# The c-axis Drude plasma energy and transverse speed of sound of crystals of space group P-6m2

The c-axis Drude plasma energy and transverse speed of sound of 7 crystals of space group P-6m2 were calculated with PBE by means of VASP 6.6.1. The values are reported in the table below.

| crystal | c-axis Drude plasma energy (eV) | transverse speed of sound (km/s) |
|---|---|---|
| TaNbP2 | 2.50 | 3.7 |
| ZrHfN2 | 6.88 | 3.8 |
| ZrWC2 | 4.31 | 3.7 |
| HfMoN2 | 3.46 | 4.0 |
| AgSn3 | 6.05 | 1.1 |
| TiMoN2 | 3.02 | 5.4 |
| TaInO2 | 1.42 | 2.4 |

Of all entries, the transverse speed of sound of TiMoN2 is the highest, with 5.4 km/s. The transverse speed of sound of AgSn3 is the lowest, with 1.1 km/s. No clear relation between the transverse speed of sound and the c-axis Drude plasma energy can be discerned in this table. The mean transverse speed of sound is 4.4 km/s among the 3 crystals that contain nitrogen and 2.7 km/s among the remaining ones.